Using Quantum ESPRESSO 7.5 with PBEsol, the c-axis lattice thermal conductivity at 300 K and minimum optical phonon frequency were calculated for 9 crystals of two elements, and the results are collected in the table below.

| crystal | c-axis lattice thermal conductivity at 300 K (W/(m K)) | min. optical phonon at Γ (cm⁻¹) |
|---|---|---|
| B6O (R-3m) | 193 | 370 |
| SiO2 (I4_1/amd) | 82 | 337 |
| TeO3 (R-3c) | 65 | 191 |
| MgC2 (I4/mmm) | 38 | 169 |
| GaAs (wurtzite) | 30 | 54 |
| Li2O (rutile) | 26 | 150 |
| B4C3 (R-3m) | 10 | 86 |
| LiO (P6_3/mmc) | 5 | 130 |
| CdAs2 (I4_122) | 5 | 47 |

The minimum optical phonon frequency and the c-axis lattice thermal conductivity at 300 K seem to follow each other: in most cases, a crystal with a higher minimum optical phonon frequency also has a higher c-axis lattice thermal conductivity at 300 K. An exception is LiO: its minimum optical phonon frequency is higher than that of GaAs (130 cm⁻¹ against 54 cm⁻¹), yet its c-axis lattice thermal conductivity at 300 K is lower (5 W/(m K) against 30 W/(m K)).